Calculated minimum direct gaps for crystals that contain aluminium

Below are the minimum direct gaps of 11 crystals that contain aluminium. They were calculated with GPAW 26.7.0, using PBE+D3(BJ)+SOC. All structures used here had been relaxed beforehand with PBE. The column for mean atomic mass was derived from the chemical formula, not calculated.

\begin{tabular}{lrr}
\hline
crystal & mean atomic mass (u) & minimum direct gap (eV) \\
\hline
AlGa2SbP2 (I-4m2) & 58.4 & 0.312 \\
Al4SbAsP2 (Pmm2) & 45.8 & 0.679 \\
AlSb (zinc blende) & 74.4 & 1.020 \\
Al2AsP (P-4m2) & 40.0 & 1.417 \\
AlAs (zinc blende) & 51.0 & 1.665 \\
GaAlP2 (R3m) & 39.7 & 1.758 \\
AlGa2P3 (P3m1) & 43.2 & 1.786 \\
GaAlN2 (R3m) & 31.2 & 2.598 \\
GaAlN2 (P3m1) & 31.2 & 2.772 \\
AlP (zinc blende) & 29.0 & 3.067 \\
AlN (zinc blende) & 20.5 & 4.000 \\
\hline
\end{tabular}

Of all entries, the minimum direct gap of AlN was largest (4.000 eV), and that of AlGa2SbP2 was smallest (0.312 eV). Crystals with a higher mean atomic mass mostly had a smaller minimum direct gap.

One exception was AlSb: its mean atomic mass was higher than that of AlGa2SbP2 (74.4 u against 58.4 u), yet its minimum direct gap was larger (1.020 eV against 0.312 eV). For AlN 4.000 eV, AlP 3.067 eV, AlAs 1.665 eV, AlSb 1.020 eV, in which one element moved down its group, the minimum direct gap went down at every step.